Results for crystals of space group I-4: lattice parameter a, band gap and density

Calculations with LAK in VASP yield the lattice parameter a, band gap and density of the 13 crystals of space group I-4 in the table.

| crystal | a (Å) | band gap (eV) | density (g/cm³) |
|---|---|---|---|
| K2BaGeO4 | 5.98 | 3.2 | 3.58 |
| Al2CdSe4 | 5.91 | 2.8 | 4.23 |
| ZnAlGaSe4 | 5.65 | 2.8 | 4.49 |
| MgZnGe2As4 | 5.88 | 0.9 | 4.50 |
| AlGaCdSe4 | 5.92 | 2.4 | 4.58 |
| LiLaMo2O8 | 5.34 | 4.0 | 4.71 |
| Ga2CdSe4 | 5.89 | 2.1 | 4.91 |
| Cd2SnPbP4 | 6.07 | 0.4 | 5.08 |
| Sr2WTeO8 | 5.49 | 3.9 | 5.65 |
| BaSrW2O8 | 5.59 | 5.0 | 6.18 |
| BaSrAgSbO6 | 5.59 | 1.0 | 6.33 |
| WMoPb2O8 | 5.50 | 3.4 | 7.43 |
| WPb2TeO8 | 5.56 | 3.2 | 7.52 |

Where the lattice parameter a is larger, the band gap is mostly smaller. An exception is K2BaGeO4: its lattice parameter a is larger than that of BaSrAgSbO6 (5.98 Å against 5.59 Å), yet its band gap is larger (3.2 eV against 1.0 eV). A further exception is AlGaCdSe4. Its lattice parameter a of 5.92 Å is larger than that of MgZnGe2As4 (5.88 Å), yet its band gap of 2.4 eV is larger than the 0.9 eV of MgZnGe2As4. At the extremes of lattice parameter a stand Cd2SnPbP4 with 6.07 Å and LiLaMo2O8 with 5.34 Å.

Such calculations leave open whether each crystal here can actually be made, and a few are known only on paper.